# Point defects in crystals that contain selenium: distance to the site's neighbours, substitution energy and change in volume per atom

This table covers 7 point defects in crystals that contain selenium. Their distance to the site's neighbours, substitution energy and change in volume per atom were calculated with MACE-MPA-0 using MACE.

| crystal | crystal structure | defect | mean distance to neighbours (Å) | substitution energy (eV) | change in volume (%) |
|---|---|---|---|---|---|
| Sn5Se3S2 | C2/m | Sb-doped, cell of 30 atoms | 3.07 | 1.0 | 2.854 |
| SnSe2 | I4_1/amd | Bi-doped, cell of 24 atoms | 2.94 | 0.5 | 2.576 |
| MgSe | wurtzite | Ag-doped, cell of 48 atoms | 2.70 | 2.3 | 1.327 |
| MgSeO | R3 | N-doped, cell of 24 atoms | 2.05 | 3.3 | 1.116 |
| NbCu3Se4 | P-42m | Sb-doped, −3% biaxial strain in the (001) plane, cell of 32 atoms | 2.75 | 4.0 | 1.052 |
| Cd2SeS | P3m1 | As-doped, cell of 36 atoms | 2.60 | 1.4 | 0.285 |
| PdSe | P4_2/m | Cu-doped, cell of 32 atoms | 2.47 | 0.6 | -0.429 |

Sb-doped Sn5Se3S2 shows the largest distance to the site's neighbours in the table (3.07 Å), while N-doped MgSeO shows the smallest (2.05 Å). In most cases, a crystal whose distance to the site's neighbours is larger also has a larger change in volume per atom. Against the trend, As-doped Cd2SeS combines a larger distance to the site's neighbours than N-doped MgSeO (2.60 Å versus 2.05 Å) with a smaller change in volume per atom (0.285 % versus 1.116 %).